Films with (110) faces: work function and density of states near the Fermi level

For 12 films with (110) faces I computed the work function and density of states near the Fermi level with LDA in SIESTA, and the results are collected in the table below. The crystal structures were relaxed beforehand with PBE.

\begin{tabular}{lrrrr}
\hline
crystal & crystal structure & film & work function (eV) & DOS within 0.2 eV of the Fermi level (states/eV per atom) \\
\hline
Zr2HfCN2(110) & I4mm & 6.9 Å & 2.886 & 0.226 \\
NaYInAg(110) & P4mm & 7.7 Å & 3.143 & 0.757 \\
TiMo4(110) & I4/m & 10.0 Å & 3.724 & 0.953 \\
ScZnAlPd(110) & F-43m & 9.0 Å & 3.937 & 0.622 \\
Mo(110) & bcc & 11.2 Å & 4.428 & 0.829 \\
NbN(110) & zinc blende & 10.1 Å & 4.437 & 0.626 \\
MnCrTe2(110) & P4/mmm & 11.5 Å & 4.442 & 0.564 \\
AlCu3(110) & Fm-3m & 8.3 Å & 4.741 & 0.341 \\
AlNi(110) & CsCl type & 16.4 Å & 4.814 & 0.457 \\
AlRh(110) & CsCl type & 6.4 Å & 4.845 & 0.504 \\
IrRu(110) & P4/mmm & 7.7 Å & 5.347 & 1.304 \\
FeNiPt2(110) & P4/mmm & 3.8 Å & 5.402 & 1.499 \\
\hline
\end{tabular}

The density of states near the Fermi level does not follow the work function in any clear way in this set.